Below are density and lattice parameter a for 10 crystals of space group P-43m that contain tellurium. The values were computed with SevenNet-0+D3(BJ), using SevenNet. Mean atomic mass: from the formula, not from the calculations.

| crystal | mean atomic mass (u) | density (g/cm³) | a (Å) |
|---|---|---|---|
| ZnBe3Te4 | 75.35 | 5.40 | 5.701 |
| VCu3Te4 | 94.00 | 6.49 | 5.773 |
| Zn3BeTe4 | 89.44 | 5.60 | 5.963 |
| Hg4Te3Se | 158.02 | 7.74 | 6.473 |
| SrLi3AlTe4 | 71.76 | 3.94 | 6.483 |
| SrLi3GaTe4 | 76.51 | 4.13 | 6.515 |
| SrLi3InTe4 | 81.52 | 4.13 | 6.655 |
| SrLi3ScTe4 | 73.76 | 3.73 | 6.658 |
| RbK3Na4Te4 | 67.09 | 2.87 | 7.748 |
| Rb3KNa4Te4 | 74.82 | 3.07 | 7.862 |

As a tendency, density is lower in crystals whose lattice parameter a is larger. Hg4Te3Se and ZnBe3Te4 depart from this. The lattice parameter a of Hg4Te3Se is larger (6.473 Å against 5.701 Å), but its density is higher (7.74 g/cm³ against 5.40 g/cm³).